**Change in volume per atom, distance to the site's neighbours and maximum gap near the Fermi level of iodine-doped crystals**

For 15 iodine-doped crystals, the table gives the change in volume per atom, distance to the site's neighbours and maximum gap near the Fermi level as calculated with r2SCAN+D3(BJ). The calculations were run in the unnamed plane-wave code.

```
crystal     crystal structure                     defect  change in volume (%)  mean distance to neighbours (Å)  max. gap near the Fermi level (eV)
Bi3SbTe5Se                R3m  I-doped, cell of 40 atoms                   2.1                            3.211                                0.50
BiS2                     C2/m  I-doped, cell of 36 atoms                   2.8                            2.883                                0.72
Bi2Se3                   R-3m  I-doped, cell of 35 atoms                   2.3                            3.198                                0.72
W4Se7S                     Pm  I-doped, cell of 24 atoms                   1.3                            2.789                                0.83
Hf2PtS6                 P-3m1  I-doped, cell of 36 atoms                   2.1                            2.926                                0.85
GaInTeSe                  R3m  I-doped, cell of 28 atoms                   0.9                            2.836                                0.85
HfSnSe2S2                P3m1  I-doped, cell of 24 atoms                   2.9                            2.956                                0.89
SnSeS                    P2/m  I-doped, cell of 24 atoms                   4.1                            3.037                                0.91
Bi2SeO2                I4/mmm  I-doped, cell of 25 atoms                   3.2                            3.605                                1.01
GaS                  P6_3/mmc  I-doped, cell of 32 atoms                   2.9                            2.812                                1.21
BiTeF                  P6_3mc  I-doped, cell of 24 atoms                   0.4                            3.192                                1.21
GeS2                 P4_2/nmc  I-doped, cell of 24 atoms                   5.9                            2.709                                1.22
Cd2SeS                  P-4m2  I-doped, cell of 32 atoms                   3.6                            3.015                                1.25
AlS                    P6_3mc  I-doped, cell of 48 atoms                   1.4                            2.765                                1.34
CaLa2S4                 I-42d  I-doped, cell of 28 atoms                   2.5                            3.254                                2.43
```

I don't see a clear connection between the distance to the site's neighbours and the maximum gap near the Fermi level in these results. I-doped Bi2SeO2 has the largest distance to the site's neighbours in the table, 3.605 Å, and I-doped GeS2 the smallest, 2.709 Å. On average, the distance to the site's neighbours is 3.218 Å for the 5 crystals that contain bismuth and 2.910 Å for the remaining ones.